Volume per atom, band gap and effective electron mass of crystals of space group Pmm2

The volume per atom, band gap and effective electron mass shown here for 9 crystals of space group Pmm2 were obtained by calculation, with PBEsol as the method and GPAW 26.7.0 as the program. The mean atomic mass is not a calculated result. It follows directly from the formula.

| crystal | volume per atom (Å³) | band gap (eV) | mean atomic mass (u) | electron mass (mₑ) |
|---|---|---|---|---|
| CaMgAsI | 35.78 | 1.022 | 66.55 | 0.202 |
| MgPbSeS | 29.94 | 0.498 | 85.63 | 0.426 |
| Zn4SeS3 | 19.96 | 1.734 | 54.58 | 0.148 |
| ZnCdSnO3 | 17.03 | 0.368 | 57.42 | 0.393 |
| SrHf2PbO6 | 14.10 | 3.385 | 74.78 | 0.672 |
| ZrHfSn2O6 | 14.08 | 1.266 | 60.31 | 0.333 |
| CaHfSnPbO6 | 13.70 | 3.304 | 64.05 | 0.629 |
| B4SbAsP2 | 13.45 | 0.592 | 37.73 | 0.298 |
| Zn2Cd2GeSnO8 | 12.23 | 0.618 | 48.21 | 0.165 |

No crystal in the table exceeds SrHf2PbO6 in effective electron mass, which reaches 0.672 mₑ there, and none falls below Zn4SeS3, at 0.148 mₑ. There is a tendency here: where the effective electron mass is larger, the mean atomic mass is mostly higher as well. ZnCdSnO3 does not fit this tendency: its effective electron mass is larger than that of CaMgAsI (0.393 mₑ against 0.202 mₑ), yet its mean atomic mass is lower (57.42 u against 66.55 u). Averaged over the 3 crystals that contain lead, the effective electron mass comes to 0.576 mₑ. For the remaining crystals the mean is 0.257 mₑ.